### Calculated change in volume per atom, distance to the site's neighbours and density of states near the Fermi level of point defects in crystals that contain phosphorus

The table below lists the change in volume per atom, distance to the site's neighbours and density of states near the Fermi level of 14 point defects in crystals that contain phosphorus. I calculated all values with PBEsol in VASP 6.6.1.

```
crystal     crystal structure                      defect  change in volume (%)  mean distance to neighbours (Å)  DOS within 0.4 eV of the Fermi level (states/eV per atom)
Nb2AsP                     Cm                    8.33% Hf                  0.97                             2.61                                                      0.398
Al4PN3                   P3m1  Se-doped, cell of 32 atoms                  0.05                             2.45                                                      0.128
BaFe2AsP                 I4mm   K-doped, cell of 25 atoms                 −0.11                             3.60                                                      0.754
AlGaPN                     Pm   O-doped, cell of 32 atoms                  3.03                             2.19                                                      0.089
TiCrP                   P-62m  Cu-doped, cell of 27 atoms                  0.54                             2.62                                                      0.575
SnP                 rock salt  Bi-doped, cell of 32 atoms                  0.90                             2.82                                                      0.331
CoP3                     Im-3                    12.5% Zn                  2.62                             2.38                                                      0.171
LiLaSnP2                 Pmmm                      25% Hf                 −3.69                             2.83                                                      0.351
Au2PbP2                  Cmcm  Si-doped, cell of 30 atoms                 −1.36                             3.05                                                      0.304
AlGa2Sb2P                P3m1  Se-doped, cell of 24 atoms                 −0.71                             2.58                                                      0.177
TiMoP2                   Imm2   S-doped, cell of 36 atoms                 −0.07                             2.46                                                      0.309
Ga2In2Sb3P                R3m                     16.7% S                 −2.93                             2.49                                                      0.133
CoWP                     Pnma                       25% V                 −1.64                             2.72                                                      0.725
LaIrP                  I4_1md  Se-doped, cell of 30 atoms                  0.81                             2.56                                                      0.585
```

The largest distance to the site's neighbours in the table belongs to K-doped BaFe2AsP (3.60 Å), the smallest to O-doped AlGaPN (2.19 Å). A higher density of states near the Fermi level tends to come with a larger distance to the site's neighbours here, although the pattern is not strict. Among the exceptions I count Se-doped LaIrP and Si-doped Au2PbP2. Here the crystal with the higher density of states near the Fermi level, Se-doped LaIrP (0.585 states/eV per atom against 0.304 states/eV per atom), has the smaller distance to the site's neighbours (2.56 Å against 3.05 Å). Averaged over the 3 crystals that contain aluminium, the distance to the site's neighbours is 2.41 Å, against 2.74 Å for the rest.